### Computed distance to the site's neighbours and change in volume per atom for point defects in crystals that contain lead

The table lists distance to the site's neighbours and change in volume per atom for 14 point defects in crystals that contain lead, all computed with PET-OMAD-S in UPET 0.3.1.

| crystal | crystal structure | defect | mean distance to neighbours (Å) | change in volume (%) |
|---|---|---|---|---|
| SnPbSeS | R3m | 25% Li | 2.82 | -4.26 |
| SnPbSe2 | R-3m | Ag-doped, cell of 28 atoms | 2.91 | -2.63 |
| MgPb7S8 | P2/m | 7.14% Ga | 2.58 | -2.29 |
| CdPbTe2 | R-3m | Li-doped, cell of 28 atoms | 3.05 | -2.15 |
| NaPb3 | Cu3Au type | 16.7% In | 3.41 | -2.00 |
| Ag5Pb2O6 | P-31m | 16.7% In | 2.19 | -1.50 |
| Pb8Te7Se | C2/m | 12.5% Sb | 3.09 | -1.42 |
| CdPbSe2 | R-3m | In-doped, cell of 28 atoms | 2.88 | -1.17 |
| Rh3Pb2S2 | R-3m | P-doped, cell of 28 atoms | 2.28 | -0.36 |
| ZrTi2Pb3O9 | Pm | Tl-doped, cell of 30 atoms | 2.82 | -0.31 |
| Sn4PbTe4S | I4/mmm | 25% Sb | 3.09 | -0.23 |
| Pb5Se3S2 | C2/m | 16.7% Cl | 3.12 | 0.34 |
| ZnPb | CsCl type | Cd-doped, cell of 32 atoms | 3.20 | 1.06 |
| PbO2 | rutile | 12.5% C | 2.28 | 3.96 |

Sorting by the change in volume per atom does not sort the distance to the site's neighbours in any clear way. PbO2 with 12.5% C has the largest change in volume per atom (3.96 %), SnPbSeS with 25% Li the smallest (-4.26 %).